Calculated density of states near the Fermi level, volume per atom and density of crystals that contain gold

Calculations with PBEsol in Quantum ESPRESSO 7.5 yield the density of states near the Fermi level, volume per atom and density of 12 crystals that contain gold, which the table collects.

| crystal | structure | DOS within 0.2 eV of the Fermi level (states/eV per atom) | volume per atom (Å³) | density (g/cm³) |
|---|---|---|---|---|
| CrAuTe2 | P-3m1 | 0.4 | 22.70 | 9.22 |
| InAu3 | Pmmn | 0.3 | 17.83 | 16.43 |
| GaAu | P2_13 | 0.3 | 17.45 | 12.69 |
| GaAuBrN | R3m | 0.4 | 17.33 | 8.64 |
| Li2AuSb | F-43m | 0.1 | 17.23 | 8.01 |
| ScAu4 | I4/m | 0.3 | 17.18 | 16.10 |
| Li2AuSn | F-43m | 0.2 | 16.65 | 8.21 |
| Ti2AuPt | P4/mmm | 1.2 | 15.56 | 13.02 |
| Zn2AgAu | Heusler | 0.2 | 15.12 | 11.96 |
| AuF | rock salt | 0.8 | 14.97 | 11.98 |
| GaAuRe2 | P4/mmm | 0.7 | 14.73 | 18.01 |
| LiAuSi2B2 | P-3m1 | 0.2 | 12.99 | 6.00 |

- The largest volume per atom in the table belongs to CrAuTe2, the smallest volume per atom to LiAuSi2B2.
- The density does not follow the volume per atom in any recognisable way within this table.
- Density is the mean atomic mass over the volume per atom. For a mass in u and a volume in Å³, the factor 1.6605 converts the quotient to g/cm³.
- A nearly equal volume per atom, 17.33 Å³ for GaAuBrN and 17.18 Å³ for ScAu4, does not mean a similar density. The values are 8.64 g/cm³ and 16.10 g/cm³.